Minimum direct gap and density of crystals that contain sulfur

Using VASP at the HSE06 level, we have calculated the minimum direct gap and density of 15 crystals that contain sulfur, and the table below sets them side by side. We should keep in mind that such calculations say nothing about whether every one of these crystals can be made. Some of them are known only on paper.

```
crystal       structure  minimum direct gap (eV)  density (g/cm³)
MgS         zinc blende                    4.528            2.067
ZnBeS2            I-42d                    4.153            3.411
Li2ScInS4        P222_1                    3.838            2.742
Mg2SeS            P-4m2                    3.837            2.719
AlAgS2            I-42d                    3.184            3.870
Be4CdSe3S2        I-4m2                    3.117            4.187
Cu2S              Pn-3m                    2.817            4.314
LaAuS2             Pnnm                    2.480            6.449
Al3CuAs2S2        P-4m2                    2.319            3.596
RhSbS             P2_13                    1.875            7.815
Mg2TeS             R-3m                    1.810            4.007
NbCu3S4           I-42m                    1.476            4.475
Pt8SeS7              P1                    1.322           11.162
SnS                Cmcm                    1.223            5.116
MgSn2SeS2        I4/mmm                    1.118            4.690
```

In the table, MgS has the largest minimum direct gap and MgSn2SeS2 the smallest, with values of 4.528 eV and 1.118 eV respectively. We can see a general tendency here: where the density is higher, the minimum direct gap is mostly smaller. Looking closely, Be4CdSe3S2 and Al3CuAs2S2 do not fit the pattern. The density is 4.187 g/cm³ for Be4CdSe3S2 and 3.596 g/cm³ for Al3CuAs2S2, while the minimum direct gap is 3.117 eV for Be4CdSe3S2 and 2.319 eV for Al3CuAs2S2, so the minimum direct gap of Be4CdSe3S2 is larger.